**Exercise: volume per atom, Young's modulus, minimum optical phonon frequency and elastic constant C44 for a set of crystals that contain scandium**

The values in the table were not taken from experiment but calculated with PET-OMat-S in UPET: they gave the volume per atom, Young's modulus, minimum optical phonon frequency and elastic constant C44 of 16 crystals that contain scandium.

| crystal | structure | volume per atom (Å³) | Young's modulus (GPa) | min. optical phonon at Γ (cm⁻¹) | C44 (GPa) |
|---|---|---|---|---|---|
| LiScCoH5 | P4/nmm | 8.282 | 86 | 124.79 | 26.7 |
| Sc3Al3Ga2Ir | P-62m | 17.832 | 165 | 120.17 | 87.6 |
| ScTaFeCo | P4mm | 14.887 | 181 | 115.39 | 65.5 |
| Sc2AlGaN4 | R3m | 10.323 | 308 | 102.73 | 107.8 |
| KScTeS | R3m | 27.810 | 58 | 93.68 | 23.2 |
| LiScCo4Se8 | F-43m | 19.785 | 18 | 83.34 | 10.5 |
| Sc3In2N5 | R-3m | 12.120 | 260 | 79.53 | 83.4 |
| Sc6InN7 | R-3m | 11.742 | 321 | 78.91 | 114.8 |
| ScZn2 | I4_1/amd | 17.293 | 61 | 63.87 | 32.5 |
| Lu3Sc5S | P-62m | 24.075 | 73 | 60.37 | 38.0 |
| ScTlSe2 | R-3m | 26.576 | 61 | 42.64 | 25.0 |
| Sc2AgAsSe2 | I-4m2 | 28.293 | 18 | 26.32 | 7.9 |
| GdScIr4 | F-43m | 17.648 | 204 | 14.12 | 93.3 |
| YScMn2O6 | P-3m1 | 12.215 | 179 | -38.78 | 92.4 |
| ScPd5 | F-43m | 16.745 | 137 | -45.93 | 58.3 |
| CaSc2GeO6 | Fm-3m | 13.641 | 92 | -232.48 | 15.5 |

- For the 3 entries that contain nitrogen, the mean Young's modulus came to 296 GPa, whereas the other entries gave 103 GPa.
- The table showed a tendency for the Young's modulus to be higher in crystals whose elastic constant C44 was higher.
- One exception was ScZn2. Its elastic constant C44 of 32.5 GPa was higher than the 15.5 GPa of CaSc2GeO6, but its Young's modulus of 61 GPa was lower than the 92 GPa of CaSc2GeO6.

A negative number in the phonon table did not mean a frequency below zero. It stood for an imaginary frequency, which told us that this form of the structure was not stable. The calculations said nothing about whether every one of these crystals can be synthesised. Some are known only as predictions.